### Results for crystals that contain indium: density and volume per atom

This table contains calculated values of density and volume per atom for 9 crystals that contain indium. The calculations used MACE-MPA-0 and were carried out in MACE. Mean atomic mass is listed for reference. It is determined by the formula and not by the calculations.

```
crystal     structure  density (g/cm³)  mean atomic mass (u)  volume per atom (Å³)
GaInSbAs         P3m1             5.24                  95.3                 30.18
Ga2In3As5         R3m             5.20                  85.9                 27.43
Al5InAs6           Cm             3.99                  58.3                 24.24
MgIn             R-3m             4.82                  69.6                 23.99
InAu          WC type            11.14                 155.9                 23.23
AlGaInN3           Cm             5.57                  42.3                 12.59
YAlInN3          P4mm             6.05                  45.5                 12.47
AlInCu2O4       P-6m2             5.64                  41.6                 12.26
Zn2Ga3InO8       R-3m             6.06                  41.6                 11.41
```

Volume per atom ranges from 11.41 Å³ for Zn2Ga3InO8 to 30.18 Å³ for GaInSbAs. Crystals with a larger volume per atom mostly have a higher mean atomic mass as well. The tendency does not hold for Ga2In3As5 compared with InAu. Although the volume per atom of Ga2In3As5 is larger (27.43 Å³ against 23.23 Å³), its mean atomic mass, 85.9 u, is lower than the 155.9 u of InAu. The 3 crystals that contain arsenic have a mean volume per atom of 27.28 Å³. The others have a mean of 15.99 Å³.